Films that contain iron: maximum atomic spin moment and density of states near the Fermi level

For 8 films that contain iron, the table gives the maximum atomic spin moment and density of states near the Fermi level as calculated with PBEsol in VASP 6.6.1.

| crystal | crystal structure | film | max. spin moment of an atom (μB) | DOS within 0.2 eV of the Fermi level (states/eV per atom) |
|---|---|---|---|---|
| FeNi2Pd(100) | I4/mmm | 7.3 Å | 3.073 | 1.1 |
| LiFeO2(001) | I4_1/amd | 4.1 Å | 3.457 | 0.4 |
| MnFeNi(110) | I4mm | 3.4 Å | 3.569 | 1.1 |
| Fe2MoB4(001) | Immm | 6.3 Å | 1.566 | 0.6 |
| Fe4Ni(010) | Fmmm | 3.9 Å | 2.674 | 1.2 |
| FeNi2Pt2(10-11) | R-3m | 4.6 Å | 2.816 | 1.3 |
| FeTe2(010) | Pnnm | 9.2 Å | 1.439 | 1.0 |
| Ga2Fe5B3(001) | – | 7 Å, Ga at the surface | 1.678 | 0.7 |

FeNi2Pt2(10-11) tops the table in density of states near the Fermi level with 1.3 states/eV per atom, while LiFeO2(001) is at the bottom with 0.4 states/eV per atom. Across these crystals, maximum atomic spin moment and density of states near the Fermi level do not follow each other in any clear way.